I have now computed formation energy and density for 9 crystals that contain gallium with PBE, running CP2K, and the results are collected in the following table. Mean atomic masses follow from the formulas alone. They are not output of the calculations.

```json
[
  {"crystal": "Cr2GaC", "structure": "P6_3/mmc", "formation energy (eV/atom)": -0.12, "mean atomic mass (u)": 46, "density (g/cm³)": 6.9},
  {"crystal": "ScAl2GaO6", "structure": "R3", "formation energy (eV/atom)": -2.77, "mean atomic mass (u)": 26, "density (g/cm³)": 4.4},
  {"crystal": "Ga3W", "structure": "I4/mmm", "formation energy (eV/atom)": 0.20, "mean atomic mass (u)": 98, "density (g/cm³)": 10.4},
  {"crystal": "ScGaO3", "structure": "cubic perovskite", "formation energy (eV/atom)": -1.50, "mean atomic mass (u)": 33, "density (g/cm³)": 4.0},
  {"crystal": "CaGa2Si2", "structure": "I4/mmm", "formation energy (eV/atom)": -0.14, "mean atomic mass (u)": 47, "density (g/cm³)": 3.9},
  {"crystal": "AlGaO3", "structure": "cubic perovskite", "formation energy (eV/atom)": -1.53, "mean atomic mass (u)": 29, "density (g/cm³)": 4.8},
  {"crystal": "GaInAs2", "structure": "P3m1", "formation energy (eV/atom)": -0.26, "mean atomic mass (u)": 84, "density (g/cm³)": 5.2},
  {"crystal": "Ga2CoCu", "structure": "Pmn2_1", "formation energy (eV/atom)": -0.09, "mean atomic mass (u)": 65, "density (g/cm³)": 8.1},
  {"crystal": "ScGa3In4N8", "structure": "Pm", "formation energy (eV/atom)": -0.30, "mean atomic mass (u)": 52, "density (g/cm³)": 5.9}
]
```

- Of the crystals in the table, Ga3W has the highest formation energy (0.20 eV/atom) and ScAl2GaO6 the lowest formation energy (-2.77 eV/atom).
- As far as I can see, the formation energy tends to follow the mean atomic mass: where the mean atomic mass is higher, the formation energy is usually higher too.
- The trend fails for GaInAs2 and Cr2GaC. GaInAs2 leads in mean atomic mass, 84 u to 46 u, and yet its formation energy of -0.26 eV/atom is lower than the -0.12 eV/atom of Cr2GaC.
- Among the crystals that contain oxygen, 3 in all, the formation energy averages -1.93 eV/atom, against -0.12 eV/atom for the others.